**Point defects in crystals that contain selenium: outward shift of the neighbours and maximum shift of a host atom**

For each of 9 point defects in crystals that contain selenium, the table gives outward shift of the neighbours and maximum shift of a host atom. These are CHGNet 0.3.0+D3(BJ) results obtained with the chgnet package.

```
crystal	crystal structure	defect	mean outward shift of neighbours (Å)	max. shift of a host atom (Å)
ZrSe2	CdI2 type	Zr vacancy, cell of 26 atoms	0.10	0.79
In4TeSeS2	P3m1	Se vacancy (site 2 of 2), cell of 47 atoms	-0.52	0.52
BeSe	zinc blende	Se vacancy, cell of 53 atoms	0.29	0.29
GeSnSeS3	P3m1	S vacancy (site 1 of 3), cell of 23 atoms	0.19	0.23
Mo2Se3S	P3m1	Se-on-Mo antisite (next to 3 S and 3 Se), cell of 24 atoms	0.12	0.18
Sb4Te3Se3	C2/m	Se-on-Te antisite (6-fold site), cell of 30 atoms	-0.12	0.17
WSeS	P6_3mc	S-on-W antisite, cell of 24 atoms	0.10	0.12
BaSe	I4/mmm	Se vacancy, −0.75% biaxial strain in the (001) plane, cell of 31 atoms	0.07	0.09
W2Se3S	P3m1	Se vacancy (site 3 of 3), cell of 23 atoms	0.01	0.04
```

Maximum shift of a host atom and outward shift of the neighbours show no clear relation in this table. The maximum shift of a host atom of the Zr vacancy in ZrSe2, 0.79 Å, is the largest in the table. That of the Se vacancy in W2Se3S, 0.04 Å, is the smallest.